Table 1 gives calculated values of shear modulus, lattice parameter a and lattice parameter b for 12 crystals of space group Immm that contain nitrogen. The calculations used PET-MAD-S 1.6 and were run in UPET.

| crystal | shear modulus (GPa) | a (Å) | b (Å) |
|---|---|---|---|
| Y2InN3 | 98 | 3.414 | 4.86 |
| Y2In3N5 | 95 | 3.357 | 4.81 |
| Y2AlN3 | 109 | 3.247 | 4.81 |
| Y2Sc2InN5 | 122 | 3.316 | 4.71 |
| YSc4N5 | 152 | 3.225 | 4.59 |
| Zr4Hf3N7 | 131 | 3.231 | 4.57 |
| Hf3CN2 | 157 | 3.225 | 4.56 |
| Zr2HfTi2N5 | 138 | 3.149 | 4.47 |
| Nb3CN2 | 116 | 3.119 | 4.42 |
| Sc3Al2N5 | 169 | 3.025 | 4.39 |
| Al2InN3 | 144 | 2.984 | 4.33 |
| Ti2NbN3 | 131 | 3.031 | 4.29 |

- Sc3Al2N5 shows the highest shear modulus in the table, with 169 GPa. Y2In3N5 lies at the other end, with 95 GPa.
- Where the lattice parameter a is larger, the shear modulus is usually lower.
- A counterexample is found in YSc4N5 and Ti2NbN3. With 3.225 Å against 3.031 Å, YSc4N5 has the larger lattice parameter a. With 152 GPa against 131 GPa, its shear modulus is still higher than that of Ti2NbN3.
- Crystals that contain yttrium number 5 in this table. Their mean shear modulus is 115 GPa, compared with 141 GPa for the others.